Each row of the table corresponds to one of 12 crystals of space group P3m1 that contain nitrogen and gives its elastic constant C11 and mean nearest-neighbour distance. The values were calculated with GFN1-xTB using tblite.

```
crystal     C11 (GPa)  mean nearest-neighbour distance (Å)
Ga6As5N          97.9                                 2.38
Al2Ga4As5N       99.9                                 2.35
Al2Ga6As7N      101.0                                 2.37
Al4Ga2As5N      105.8                                 2.31
AlIn3P3N        106.7                                 2.39
Ga2In3AsN6      107.2                                 2.07
Ga3InAsN3       118.7                                 2.11
GaB3As2N2       209.7                                 1.86
B3SbAs2N2       254.1                                 1.76
HfV5CN5         323.5                                 2.02
HfTi5CN5        380.7                                 2.09
B3P2N           392.5                                 1.79
```

The elastic constant C11 ranges from 97.9 GPa for Ga6As5N up to 392.5 GPa for B3P2N. As a rule, though not without exceptions, the crystals whose elastic constant C11 is higher are those whose mean nearest-neighbour distance is smaller.

Set against Al2Ga4As5N, AlIn3P3N breaks the pattern: with 106.7 GPa its elastic constant C11 is higher than the 99.9 GPa of Al2Ga4As5N, but with 2.39 Å its mean nearest-neighbour distance is larger than the 2.35 Å of Al2Ga4As5N. Another case of this kind involves HfTi5CN5 and GaB3As2N2. With 380.7 GPa, the elastic constant C11 of HfTi5CN5 is higher than the 209.7 GPa found for GaB3As2N2, and yet the mean nearest-neighbour distance of HfTi5CN5 (2.09 Å) is larger than that of GaB3As2N2 (1.86 Å).